Computed density and formation energy for crystals of space group Pm

For 11 crystals of space group Pm, the density and formation energy were calculated with PET-MAD-S 1.6 using UPET, and the results are given in the following table.

```
crystal      density (g/cm³)  formation energy (eV/atom)
ZrHfTiRuN4               9.2                      −1.388
Al5InSb6                 4.5                      −0.254
GaIn5Sb3As3              5.6                      −0.278
Zn2Cd2TeS3               4.9                      −0.799
ScAl2BN4                 3.4                      −1.371
Si2PbN4                  6.1                      −0.280
ZnCdHg2S4                6.1                      −0.560
AlGa5As3P2N              4.7                      −0.387
HfTi2TaSi8               6.4                      −0.496
Hf2Te3Se                 7.3                      −1.136
TaSiC2                   7.9                      −0.092
```

Knowing the density of a crystal in this table gave little indication of its formation energy. The density ranged from 3.4 g/cm³ for ScAl2BN4 to 9.2 g/cm³ for ZrHfTiRuN4.